For 8 crystals of space group R-3m, the table gives the elastic constant C13, elastic constant C44, transverse speed of sound and Poisson's ratio as calculated with MACE-MPA-0. The calculations were run in MACE.

| crystal | C13 (GPa) | C44 (GPa) | transverse speed of sound (km/s) | Poisson's ratio |
|---|---|---|---|---|
| RbPt2S3 | 18.3 | 5.7 | 1.435 | 0.31 |
| LaTlSe2 | 22.4 | 18.0 | 1.708 | 0.27 |
| KDyTe2 | 18.1 | 17.0 | 1.804 | 0.25 |
| ZnCoTe2 | 46.2 | 23.3 | 1.819 | 0.32 |
| Pt3Ru2 | 174.3 | 63.4 | 2.422 | 0.34 |
| TiCo4W | 129.8 | 80.6 | 2.828 | 0.31 |
| YSb5O12 | 51.0 | 37.4 | 2.959 | 0.27 |
| Sc2AsSe | 45.1 | 63.7 | 3.227 | 0.21 |

The transverse speed of sound ranges from 1.435 km/s for RbPt2S3 to 3.227 km/s for Sc2AsSe. As a general tendency, the transverse speed of sound and the elastic constant C44 rise together: crystals whose transverse speed of sound is higher usually have a higher elastic constant C44. This does not hold for KDyTe2 and LaTlSe2. Although KDyTe2 has the higher transverse speed of sound of the two (1.804 km/s against 1.708 km/s), its elastic constant C44 is lower, at 17.0 GPa against 18.0 GPa.